Here are calculated band gap, effective electron mass and mean nearest-neighbour distance for 19 crystals that contain oxygen. The calculations were done with LDA in SIESTA.

\begin{tabular}{lrrrr}
\hline
crystal & structure & band gap (eV) & electron mass (mₑ) & mean nearest-neighbour distance (Å) \\
\hline
CO2 & P6\_3/mmc & 4.8 & 1.4 & 1.3648 \\
CaSeO4 & I4\_1/a & 2.8 & 0.6 & 1.8108 \\
Li2GaBiO4 & P-3m1 & 1.0 & 0.3 & 1.8805 \\
Ca2SiO4 & I4/mmm & 4.2 & 0.6 & 1.9180 \\
Zr2HfTiO8 & Pm & 3.4 & 1.0 & 1.9202 \\
BaW2PbO8 & I-4 & 3.4 & 1.1 & 1.9278 \\
NaNb2CuO6 & R3 & 0.8 & 1.0 & 1.9615 \\
ScZn3InO6 & R3m & 1.6 & 0.2 & 1.9665 \\
Zr3GeO8 & Amm2 & 2.4 & 0.7 & 1.9688 \\
Mg3CdO4 & Amm2 & 1.7 & 0.3 & 1.9808 \\
AlIn3O6 & R3 & 1.8 & 0.2 & 1.9810 \\
Mg2Zn3Cd3O8 & P3m1 & 0.3 & 0.1 & 1.9852 \\
AlInCdO4 & Imma & 1.6 & 0.2 & 1.9914 \\
ScTaO4 & P2\_1 & 3.1 & 1.8 & 1.9974 \\
TaNbAg2O6 & R3 & 1.3 & 0.5 & 2.0265 \\
Hf2ZnGeO6 & R3 & 2.3 & 0.7 & 2.0430 \\
MgCdSn2O4 & Pm & 0.5 & 0.4 & 2.0705 \\
Ba2TaBiO6 & R-3 & 2.5 & 0.5 & 2.1498 \\
Ba3SO2 & I4/mmm & 1.7 & 0.4 & 2.6917 \\
\hline
\end{tabular}

Of all entries, CO2 has the largest band gap, at 4.8 eV, and Mg2Zn3Cd3O8 has the smallest, at 0.3 eV. On the whole, effective electron mass rises with band gap in this table, with some exceptions. AlIn3O6 does not fit the trend. Compared with NaNb2CuO6, its band gap is larger (1.8 eV against 0.8 eV), while its effective electron mass is smaller (0.2 mₑ against 1.0 mₑ).